Formation energy and mean nearest-neighbour distance across crystals that contain vanadium

For 12 crystals that contain vanadium, we calculated the formation energy and mean nearest-neighbour distance with r2SCAN, using VASP, and collect the results here. Not all of these crystals are necessarily possible to make, since some exist only on paper, and calculations of this kind cannot decide this.

\begin{tabular}{lrr}
\hline
crystal & formation energy (eV/atom) & mean nearest-neighbour distance (Å) \\
\hline
MgV2ZnO6 (Amm2) & -2.558 & 1.823 \\
VMn3Al2B4 (Cm) & -0.426 & 1.999 \\
V4CrN5 (I4/m) & -1.105 & 2.012 \\
ZrTi2VN4 (P4/mmm) & -1.718 & 2.066 \\
TaNbVC3 (C2/m) & -0.641 & 2.141 \\
VS (NiAs type) & -1.009 & 2.382 \\
VCu8 (I4/mmm) & 0.086 & 2.513 \\
ZrTiV2Si4 (Pmm2) & -0.416 & 2.515 \\
V3W2MoSi3 (I4mm) & -0.197 & 2.609 \\
VRh (CsCl type) & -0.301 & 2.629 \\
V3Cu (Cu3Au type) & 0.142 & 2.634 \\
Hf7VSi8 (Pmmm) & -0.402 & 2.667 \\
\hline
\end{tabular}

Looking across the table, mean nearest-neighbour distance and formation energy mostly move together, a larger mean nearest-neighbour distance usually meaning a higher formation energy. Compare Hf7VSi8 and VCu8: Hf7VSi8 has the larger mean nearest-neighbour distance, 2.667 Å against 2.513 Å, yet its formation energy of -0.402 eV/atom is lower than the 0.086 eV/atom found for VCu8. The highest formation energy in the table belongs to V3Cu (0.142 eV/atom), the lowest to MgV2ZnO6 (-2.558 eV/atom).